This table covers 15 crystals that contain platinum. Its columns hold the formation energy and mean nearest-neighbour distance, which we obtain from rev-vdW-DF2 calculations in VASP 6.6.1.

```json
[
  {"crystal": "PtMoTeSe3", "structure": "P3m1", "formation energy (eV/atom)": -0.172, "mean nearest-neighbour distance (Å)": 2.590},
  {"crystal": "PtMoTe4", "structure": "C2/m", "formation energy (eV/atom)": -0.125, "mean nearest-neighbour distance (Å)": 2.721},
  {"crystal": "PdPtTe4", "structure": "P2_1/c", "formation energy (eV/atom)": -0.279, "mean nearest-neighbour distance (Å)": 2.732},
  {"crystal": "TaPt2Se4S2", "structure": "P3m1", "formation energy (eV/atom)": -0.549, "mean nearest-neighbour distance (Å)": 2.503},
  {"crystal": "ZrPtSe4", "structure": "P-3m1", "formation energy (eV/atom)": -0.871, "mean nearest-neighbour distance (Å)": 2.614},
  {"crystal": "ZrPt2Se6", "structure": "P-3m1", "formation energy (eV/atom)": -0.705, "mean nearest-neighbour distance (Å)": 2.587},
  {"crystal": "ZrPtSe3S", "structure": "Pm", "formation energy (eV/atom)": -0.872, "mean nearest-neighbour distance (Å)": 2.524},
  {"crystal": "Pt3GeO4", "structure": "Cm", "formation energy (eV/atom)": -0.249, "mean nearest-neighbour distance (Å)": 1.984},
  {"crystal": "TiPtSe2S2", "structure": "P3m1", "formation energy (eV/atom)": -0.840, "mean nearest-neighbour distance (Å)": 2.461},
  {"crystal": "Pt3TeSe5", "structure": "P31m", "formation energy (eV/atom)": -0.368, "mean nearest-neighbour distance (Å)": 2.562},
  {"crystal": "PtSnSe2S2", "structure": "P2/m", "formation energy (eV/atom)": -0.430, "mean nearest-neighbour distance (Å)": 2.496},
  {"crystal": "PtSnSe4", "structure": "P2_1/m", "formation energy (eV/atom)": -0.371, "mean nearest-neighbour distance (Å)": 2.594},
  {"crystal": "CoPtTeS", "structure": "R3m", "formation energy (eV/atom)": -0.109, "mean nearest-neighbour distance (Å)": 2.309},
  {"crystal": "PtWSe4", "structure": "Pmn2_1", "formation energy (eV/atom)": -0.239, "mean nearest-neighbour distance (Å)": 2.514},
  {"crystal": "Pd2Pt2TeSe6S", "structure": "P1", "formation energy (eV/atom)": -0.244, "mean nearest-neighbour distance (Å)": 2.424}
]
```

The mean nearest-neighbour distance is largest for PdPtTe4 and smallest for Pt3GeO4: 2.732 Å against 1.984 Å. Here the formation energy gives no clear guide to the mean nearest-neighbour distance. These calculations do not show which of the crystals can actually be made, and some are known only on paper.